Point defects in crystals that contain titanium: distance to the site's neighbours and change in volume per atom

The following table holds calculated values. It gives the distance to the site's neighbours and change in volume per atom for 7 point defects in crystals that contain titanium. The calculations used PBEsol in CP2K.

| crystal | crystal structure | defect | mean distance to neighbours (Å) | change in volume (%) |
|---|---|---|---|---|
| Sr2TiNbO6 | P4/mmm | 16.7% As | 2.30 | 17.8 |
| Ti2Cu | I4/mmm | 20% Au | 2.80 | 2.4 |
| TiGe2 | Fddd | 25% Hf | 2.85 | 2.8 |
| Ti2Si3Ge | P2/c | 25% Nb | 2.87 | 0.8 |
| LiTiO2 | R-3m | 14.3% Bi | 2.30 | 8.3 |
| TiNbO4 | Pmma | Zr-doped, cell of 24 atoms | 2.02 | 3.1 |
| ZrTiSi2Ge2 | P2 | 16.7% Hf | 2.84 | 0.9 |

The distance to the site's neighbours ranges from 2.02 Å for Zr-doped TiNbO4 to 2.87 Å for Ti2Si3Ge with 25% Nb. In most cases, the crystal with the larger change in volume per atom has the smaller distance to the site's neighbours. Sr2TiNbO6 with 16.7% As and Zr-doped TiNbO4 go against this tendency. The change in volume per atom of Sr2TiNbO6 with 16.7% As is larger, at 17.8 % against 3.1 %. Yet its distance to the site's neighbours is larger, at 2.30 Å against 2.02 Å. Of the crystals in the table, 3 contain oxygen. For these, the distance to the site's neighbours averages 2.21 Å. For the rest, it averages 2.84 Å.